### Table of density, volume per atom and lattice thermal conductivity at 300 K for crystals that contain sodium

The density, volume per atom and lattice thermal conductivity at 300 K given here for 7 crystals that contain sodium come from PET-OMat-S+D3(BJ) calculations in UPET.

| crystal | structure | density (g/cm³) | volume per atom (Å³) | lattice thermal conductivity at 300 K (W/(m K)) |
|---|---|---|---|---|
| NaBeAs | P6_3/mmc | 3.302 | 17.92 | 11.9 |
| NaMgSb | P4/nmm | 3.571 | 26.21 | 2.6 |
| NaBeBi | P6_3/mmc | 5.681 | 23.48 | 5.2 |
| NaF | rock salt | 2.823 | 12.35 | 15.1 |
| NaNbS2 | P6_3/mmc | 4.294 | 17.40 | 14.1 |
| NaBeP | P6_3/mmc | 2.146 | 16.25 | 16.9 |
| NaPN2 | I-42d | 3.187 | 10.68 | 15.6 |

The volume per atom is largest for NaMgSb and smallest for NaPN2, at 26.21 Å³ and 10.68 Å³. Crystals with a larger volume per atom mostly have a lower lattice thermal conductivity at 300 K. The tendency fails for NaBeP compared with NaF: volume per atom 16.25 Å³ against 12.35 Å³, yet lattice thermal conductivity at 300 K 16.9 W/(m K) against 15.1 W/(m K), so its lattice thermal conductivity at 300 K is higher despite its larger volume per atom.